### Computed effective electron mass and band gap for crystals that contain phosphorus

For 6 crystals that contain phosphorus, I calculated the effective electron mass and band gap with vdW-DF-cx as implemented in SIESTA. The results are collected in the following table. All calculations used structures that had previously been relaxed with rev-vdW-DF2.

```
crystal   structure  electron mass (mₑ)  band gap (eV)
B8PN7          Fmm2                 0.4          2.051
TaPb3PO8        R3m                 0.6          2.731
VPb3PO8         R3m                 1.0          3.053
Al2PN         P-6m2                 0.2          0.368
NbPb3PO8        R3m                 0.6          2.768
Pb3AsPO8        R3m                 0.6          2.965
```

The effective electron mass and the band gap mostly rise together in this table: a larger effective electron mass usually goes with a larger band gap.